### Table of volume per atom and density, crystals that contain caesium

For 7 crystals that contain caesium, the volume per atom and density were calculated with SevenNet-l3i5+D3(BJ) in SevenNet. The values are given below.

```
crystal             volume per atom (Å³)  density (g/cm³)
Cs2PtI6 (Fm-3m)                    40.69            5.542
Cs2NaLaBr6 (Fm-3m)                 38.39            3.924
CsInCl4 (P4_2/nmc)                 37.81            2.851
Cs2O (R-3m)                        34.37            4.539
CsRb5Au2Ge8 (Pmm2)                 32.54            4.897
Cs2CdSe2O6 (R-3m)                  19.10            4.996
Cs2NaScF6 (Fm-3m)                  17.51            4.246
```

The volume per atom of Cs2PtI6, 40.69 Å³, is the largest volume per atom in the table. At the other end stands Cs2NaScF6 with 17.51 Å³. Sorting by the volume per atom gives no clear ordering of the density. The density follows from the mean atomic mass (in u) divided by the volume per atom (in Å³), multiplied by 1.6605 to obtain g/cm³.